## Mean nearest-neighbour distances in crystals that contain platinum

Calculations with PBEsol in GPAW 26.7.0 give the mean nearest-neighbour distances shown here. The set holds 15 crystals that contain platinum. The calculations do not give the mean atomic mass. It follows directly from the formula.

| crystal | structure | mean atomic mass (u) | mean nearest-neighbour distance (Å) |
|---|---|---|---|
| Li2PtH2 | I4/mmm | 42.20 | 1.7855 |
| Co3Pd2PtO6 | C2/m | 56.73 | 1.9147 |
| PtMoS4 | Imma | 69.88 | 2.3981 |
| MnCo6Pt | P4/mmm | 75.45 | 2.4600 |
| CoPtSi2Ge2 | R-3m | 75.91 | 2.3729 |
| Pd3PtSe4S4 | P-1 | 79.87 | 2.2935 |
| Al6CoPt3 | P3m1 | 80.61 | 2.4868 |
| PtP2 | C2/c | 85.68 | 2.2555 |
| PtSnTeSeS2 | Pm | 97.41 | 2.4995 |
| Cu5Pt3 | R-3m | 112.87 | 2.6177 |
| ZnCd2Pt | P4/mmm | 121.32 | 2.8186 |
| Hf2NiPtSn2 | R3m | 141.36 | 2.6341 |
| SrPt2 | cubic Laves | 159.26 | 2.9030 |
| TlPt5Si | P4/mmm | 172.55 | 2.5456 |
| NaLaPt10 | P6/mmm | 176.06 | 2.7365 |

Crystals with a larger mean nearest-neighbour distance mostly have a higher mean atomic mass as well. The trend is not strict. Take MnCo6Pt and PtP2. MnCo6Pt has the larger mean nearest-neighbour distance, 2.4600 Å against 2.2555 Å. But its mean atomic mass is lower, 75.45 u against 85.68 u. At the top of the range is SrPt2, with the largest mean nearest-neighbour distance: 2.9030 Å. At the bottom is Li2PtH2, with 1.7855 Å.